**Table: band gaps for crystals that contain oxygen**

Below are 9 crystals that contain oxygen with their band gaps. The values were calculated with AM05, using SIESTA 5.4.2. Structure relaxation was done earlier, with LDA. The mean atomic mass in the table is not a calculated result. It follows from the formula.

```json
[
  {"crystal": "Ca2CuCl2O2", "structure": "I4/mmm", "band gap (eV)": 0.00, "mean atomic mass (u)": 35},
  {"crystal": "Sc2Si2O7", "structure": "C2/m", "band gap (eV)": 4.48, "mean atomic mass (u)": 23},
  {"crystal": "Be5CoO6", "structure": "Cm", "band gap (eV)": 0.00, "mean atomic mass (u)": 17},
  {"crystal": "TiMnZn2O6", "structure": "P4/mmm", "band gap (eV)": 0.00, "mean atomic mass (u)": 33},
  {"crystal": "Li2MnO3", "structure": "C2/m", "band gap (eV)": 1.69, "mean atomic mass (u)": 19},
  {"crystal": "ScAlCu2O4", "structure": "P-3m1", "band gap (eV)": 2.05, "mean atomic mass (u)": 33},
  {"crystal": "Rb3TaO8", "structure": "I-42m", "band gap (eV)": 3.36, "mean atomic mass (u)": 47},
  {"crystal": "MgZnO2", "structure": "R3m", "band gap (eV)": 1.71, "mean atomic mass (u)": 30},
  {"crystal": "V2GaO4", "structure": "spinel", "band gap (eV)": 0.00, "mean atomic mass (u)": 34}
]
```

I see no clear link between the band gap and the mean atomic mass here.